## Shear modulus and density across crystals of space group R3

We calculate the shear modulus and density of 9 crystals of space group R3 with SevenNet-0+D3(BJ), using SevenNet, and collect the results in the table below.

| crystal | shear modulus (GPa) | density (g/cm³) |
|---|---|---|
| Mg2TiSiO6 | 89 | 3.838 |
| AlGa2InO6 | 80 | 6.133 |
| MgGeBr6 | 6 | 4.065 |
| MgCdGeSnO6 | 58 | 6.109 |
| AlInO3 | 75 | 5.937 |
| Sc2I3Br3 | 6 | 4.285 |
| ScAl2InO6 | 91 | 5.099 |
| Al2GaInS6 | 34 | 3.914 |
| KNaNb2O6 | 31 | 4.038 |

No consistent trend links the shear modulus to the density among the crystals listed.

Whether each of these crystals can actually be made lies outside what these calculations show, and some exist only on paper.